Calculated with r2SCAN in VASP 6.6.1, the minimum direct gap, electron affinity and mean nearest-neighbour distance of 11 films with (100) faces are collected in the table below.

```
crystal          crystal structure    film  minimum direct gap (eV)  electron affinity (eV)  mean nearest-neighbour distance (Å)
NaBF4(100)                    Cmcm  10.2 Å                      9.0                   0.989                                 1.55
AlIn2SbAs2(100)               Imm2   4.3 Å                      1.6                   3.704                                 2.54
ZrHfS4(100)                  I-4m2   5.1 Å                      1.9                   4.895                                 2.41
ZrSO(100)                   P4/nmm   7.2 Å                      2.2                   3.928                                 2.29
In3As2P(100)                  Imm2   8.5 Å                      1.3                   3.939                                 2.57
SiO2(100)                   C222_1   4.3 Å                      6.4                   2.363                                 1.62
Ga2In3P5(100)                I-4m2   8.0 Å                      1.6                   3.933                                 2.43
SnSiO4(100)                P-42_1m   4.5 Å                      3.4                   4.969                                 1.68
Al2Ga3As5(100)               I-4m2   8.0 Å                      1.7                   4.009                                 2.43
Sn4PbSe5(100)               I4/mmm   8.5 Å                      1.0                   3.629                                 2.79
HfSiSe(100)                 P4/nmm   7.2 Å                      0.2                   4.598                                 2.60
```

At 2.79 Å, the mean nearest-neighbour distance of Sn4PbSe5(100) is the largest in the set, and at 1.55 Å, that of NaBF4(100) is the smallest. Crystals with a larger mean nearest-neighbour distance mostly have a smaller minimum direct gap. Compare Sn4PbSe5(100) with HfSiSe(100): the mean nearest-neighbour distance is 2.79 Å against 2.60 Å, while the minimum direct gap is 1.0 eV against 0.2 eV, so Sn4PbSe5(100) has the larger minimum direct gap despite the larger mean nearest-neighbour distance.